# Crystals of three elements: Poisson's ratio, shear modulus, longitudinal speed of sound and formation energy

The following table gathers 16 crystals of three elements. For each of them, the Poisson's ratio, shear modulus, longitudinal speed of sound and formation energy were obtained by calculation with SevenNet-0 in SevenNet 0.13.0.

| crystal | structure | Poisson's ratio | shear modulus (GPa) | longitudinal speed of sound (km/s) | formation energy (eV/atom) |
|---|---|---|---|---|---|
| Ba3SiS | Pm-3m | 0.258 | 13.4 | 3.274 | -0.712 |
| ZrGe2O6 | P-31m | 0.286 | 100.2 | 7.682 | -2.229 |
| CaRuO3 | Cmcm | 0.331 | 54.4 | 6.288 | -1.823 |
| LaScO3 | P2/m | 0.341 | 37.3 | 5.371 | -3.402 |
| YbPd4Pt | Cmmm | 0.346 | 45.1 | 3.984 | -0.478 |
| YbPdPt4 | Cmmm | 0.350 | 51.0 | 3.714 | -0.570 |
| TlPbBr3 | Pnma | 0.359 | 4.4 | 1.825 | -1.035 |
| V6GeSn | Pm-3 | 0.365 | 48.4 | 5.639 | -0.195 |
| Si2Sn2C | R3m | 0.380 | 15.0 | 3.982 | 0.626 |
| ZnCdO2 | P3m1 | 0.390 | 25.3 | 4.852 | -1.209 |
| Al3CuPt | P3m1 | 0.398 | 27.4 | 4.747 | -0.635 |
| Fe2CoPd | P-6m2 | 0.411 | 34.5 | 5.156 | -0.005 |
| In8Ni3Ag | P422 | 0.415 | 9.2 | 2.773 | -0.106 |
| CoNi3Pt8 | Pm-3m | 0.451 | 21.6 | 3.916 | 0.221 |
| TiCo2Sn | Heusler | 0.456 | 15.0 | 4.686 | -0.396 |
| ErHgSn | half-Heusler | 0.463 | 4.7 | 2.618 | -0.431 |

The highest formation energy in the table belongs to Si2Sn2C (0.626 eV/atom), the lowest to LaScO3 (-3.402 eV/atom). On the whole, the Poisson's ratio is higher where the formation energy is higher. This is a tendency, not a strict law. Exceptions exist, and Si2Sn2C and ErHgSn provide one. Although Si2Sn2C has the higher formation energy of the two, 0.626 eV/atom against -0.431 eV/atom, its Poisson's ratio of 0.380 is lower than that of ErHgSn, 0.463. YbPd4Pt and ZnCdO2 also do not follow the tendency. With -0.478 eV/atom, the formation energy of YbPd4Pt is higher than the -1.209 eV/atom of ZnCdO2, while the Poisson's ratio of YbPd4Pt, 0.346, is lower than that of ZnCdO2, 0.390. If we separate the 4 crystals that contain oxygen from the rest, the mean formation energy is -2.166 eV/atom in the first group and -0.310 eV/atom in the second.